Crystals of space group I222: lattice parameter b and density

The table below lists the lattice parameter b and density of 7 crystals of space group I222. I calculate all values with PBE in Quantum ESPRESSO.

```
crystal	b (Å)	density (g/cm³)
BaAlGaTe4	8.64	4.864
GaInTe2	8.40	5.844
SrAlGaTe4	8.37	4.858
AlGaPbTe4	8.25	5.879
CaAlGaTe4	8.15	4.802
Cs4VInP4	7.96	3.794
BaAg2SnS4	7.34	4.777
```

As a rule, though not a strict one, a crystal with a larger lattice parameter b also has a higher density. Compare BaAlGaTe4 with AlGaPbTe4. The lattice parameter b is 8.64 Å for BaAlGaTe4 and 8.25 Å for AlGaPbTe4. The density is 4.864 g/cm³ and 5.879 g/cm³. So BaAlGaTe4 has the larger lattice parameter b and yet the lower density. Cs4VInP4 has the lowest density, 3.794 g/cm³, and AlGaPbTe4 the highest, 5.879 g/cm³. Take CaAlGaTe4 4.802 g/cm³, SrAlGaTe4 4.858 g/cm³, BaAlGaTe4 4.864 g/cm³: one element moves down its group, and each step raises the density.